### Calculated density of states near the Fermi level, band gap and Young's modulus for a set of crystals of space group P2/m

The table lists the density of states near the Fermi level, band gap and Young's modulus of 8 crystals of space group P2/m, calculated at the PBEsol level with VASP.

| crystal | DOS within 0.2 eV of the Fermi level (states/eV per atom) | band gap (eV) | Young's modulus (GPa) |
|---|---|---|---|
| Nb3W | 1.049 | 0.0 | 125.6 |
| Al5Co | 0.385 | 0.0 | 152.9 |
| TiAl | 0.707 | 0.0 | 159.8 |
| NaLiO4 | 0.902 | 0.0 | 38.7 |
| TiMo3 | 0.794 | 0.0 | 239.2 |
| TaWMo2 | 0.405 | 0.0 | 321.4 |
| Al2CuAg | 0.320 | 0.0 | 96.5 |
| PtSnTe4 | 0.379 | 0.0 | 56.8 |

No consistent trend connects the Young's modulus with the density of states near the Fermi level in the present data.

The band gaps reported here, being computed with PBEsol, are likely to be smaller than measured ones.